Maximum shift of a host atom and outward shift of the neighbours of point defects in crystals that contain magnesium, calculated values

Here are the maximum shift of a host atom and outward shift of the neighbours of 13 point defects in crystals that contain magnesium. None of these values is taken from experiment: each comes from my own MACE-MPA-0 calculation in MACE.

```
crystal      crystal structure                                                                             defect  max. shift of a host atom (Å)  mean outward shift of neighbours (Å)
ScAlMgO4                   R3m                                                       Al vacancy, cell of 27 atoms                           0.81                                  0.26
Mg2Cd3O5                  C2/m                                                       Mg vacancy, cell of 29 atoms                           0.34                                  0.25
MgZn2CdO4                 P3m1                                O vacancy (next to 1 Mg and 3 Zn), cell of 31 atoms                           0.59                                  0.25
MgTi4O8                   R-3m                                          O vacancy (3-fold site), cell of 25 atoms                           0.32                                  0.23
Sr2Li2Mg2O5              P-3m1                                                       Sr vacancy, cell of 32 atoms                           0.19                                  0.17
MgSc2O4                 spinel                                                       Mg vacancy, cell of 27 atoms                           0.15                                  0.15
MgPb2Te2Se                P3m1                        Se-on-Pb antisite (next to 3 Se and 3 Te), cell of 24 atoms                           0.31                                  0.13
MgScGaO4                   R3m                                                Mg-on-Ga antisite, cell of 28 atoms                           0.10                                  0.07
MgH2                    rutile                                                        H vacancy, cell of 47 atoms                           0.08                                  0.07
Mg4Si3SnN8                 P-4                                         Mg vacancy (site 3 of 3), cell of 31 atoms                           0.27                                  0.02
MgO                  rock salt                                                        O vacancy, cell of 31 atoms                           0.01                                  0.01
MgCdSeS                   Pmm2                                         Mg vacancy (site 1 of 3), cell of 23 atoms                           0.09                                 -0.07
LaMg7                   P4/mmm  Mg vacancy (site 3 of 4), +2% biaxial strain in the (001) plane, cell of 63 atoms                           0.28                                 -0.28
```

The outward shift of the neighbours is largest for the Al vacancy in ScAlMgO4, with 0.26 Å, and smallest for the Mg vacancy in LaMg7, with -0.28 Å. In most cases, the crystal with the larger maximum shift of a host atom also has the larger outward shift of the neighbours.

One counterexample is the Mg vacancy in LaMg7 compared with the H vacancy in MgH2. Its maximum shift of a host atom is larger (0.28 Å versus 0.08 Å), while its outward shift of the neighbours is smaller (-0.28 Å versus 0.07 Å). Of the crystals in the table, 8 contain oxygen. Their mean outward shift of the neighbours is 0.17 Å, against -0.03 Å for the remaining ones.